### Crystals of two elements: densities

The following values of densities were calculated for 10 crystals of two elements with PBE, using VASP 6.6.1. The mean atomic mass in the table is taken from the chemical formula, not from the calculations.

\begin{tabular}{lrrr}
\hline
crystal & structure & mean atomic mass (u) & density (g/cm³) \\
\hline
Si3F & P6\_3/mmc & 25.8 & 3.02 \\
AgRh4 & Im-3m & 103.9 & 9.15 \\
Ti2Ru & P-6m2 & 65.6 & 6.75 \\
RhIr2 & P-6m2 & 162.5 & 18.67 \\
Sn2F & Pnnm & 85.5 & 5.92 \\
CsGe2 & Pn-3m & 92.7 & 2.23 \\
Cu2W & antifluorite & 103.6 & 10.64 \\
Al2Cu & P4\_2/nmc & 39.2 & 4.02 \\
Y3I & P6\_3/mmc & 98.4 & 5.39 \\
GaMo & P4/mmm & 82.8 & 8.92 \\
\hline
\end{tabular}

Of the crystals listed, RhIr2 has the highest density (18.67 g/cm³) and CsGe2 the lowest density (2.23 g/cm³). Where the mean atomic mass is higher, the density is usually higher as well. CsGe2 and Ti2Ru run against this tendency: CsGe2 has the higher mean atomic mass (92.7 u against 65.6 u), yet its density is lower (2.23 g/cm³ against 6.75 g/cm³). The lower density of CsGe2 compared with Ti2Ru, despite its heavier atoms, follows from the larger volume per atom: 69.0 Å³ for CsGe2 and 16.1 Å³ for Ti2Ru.